**Crystals of space group R3m that contain iodine: elastic constant C11, Young's modulus and Poisson's ratio**

The table below gives calculated elastic constant C11, Young's modulus and Poisson's ratio for 7 crystals of space group R3m that contain iodine, obtained with PET-MAD-S 1.6 as implemented in UPET.

| crystal | C11 (GPa) | Young's modulus (GPa) | Poisson's ratio |
|---|---|---|---|
| CsRbSI3Br3 | 20.47 | 14.7 | 0.2762 |
| Cs3RbLi2In2I12 | 26.97 | 16.5 | 0.2911 |
| CsKICl | 20.74 | 17.5 | 0.2832 |
| Rb2SI3Br3 | 22.92 | 18.0 | 0.2582 |
| Hg2AsI | 54.24 | 20.9 | 0.3703 |
| NaAgIBr | 40.41 | 25.2 | 0.3445 |
| ZnCdAsI | 63.72 | 32.1 | 0.3146 |

As a rule, though not without exception, a higher Young's modulus is accompanied by a higher elastic constant C11 in this set. The trend does not hold for CsKICl and Cs3RbLi2In2I12. Although CsKICl has the higher Young's modulus of the two (17.5 GPa versus 16.5 GPa), its elastic constant C11 of 20.74 GPa is lower than that of Cs3RbLi2In2I12 (26.97 GPa).